Results for crystals of space group I-4m2 that contain selenium: band gap and lattice parameter a

Below are the band gap and lattice parameter a of 9 crystals of space group I-4m2 that contain selenium, all calculated with PBE in Quantum ESPRESSO.

```
crystal     band gap (eV)  a (Å)
Mg4CdSe5             1.93  4.275
CdHg4Se5             0.00  4.430
Mg5Te2SeS2           1.87  4.324
Hg5Se3S2             0.00  4.359
Zn4BeSe5             1.50  3.961
Cd5Se3S2             0.62  4.313
CaZrAu2Se4           0.00  5.455
Zn5Se3S2             1.41  3.970
BeHg2Te2Se           0.00  4.320
```

Crystals with a larger lattice parameter a mostly have a smaller band gap, though not in every case. Mg4CdSe5 doesn't follow this. Its lattice parameter a is larger than that of Zn4BeSe5 (4.275 Å against 3.961 Å), yet its band gap, 1.93 eV, is larger than the 1.50 eV of Zn4BeSe5. For Mg5Te2SeS2 and BeHg2Te2Se, a similar lattice parameter a (4.324 Å, 4.320 Å) goes with a clearly different band gap (1.87 eV, 0.00 eV). A mean band gap of 0.00 eV holds for the 3 crystals that contain mercury, compared with 1.22 eV for the others.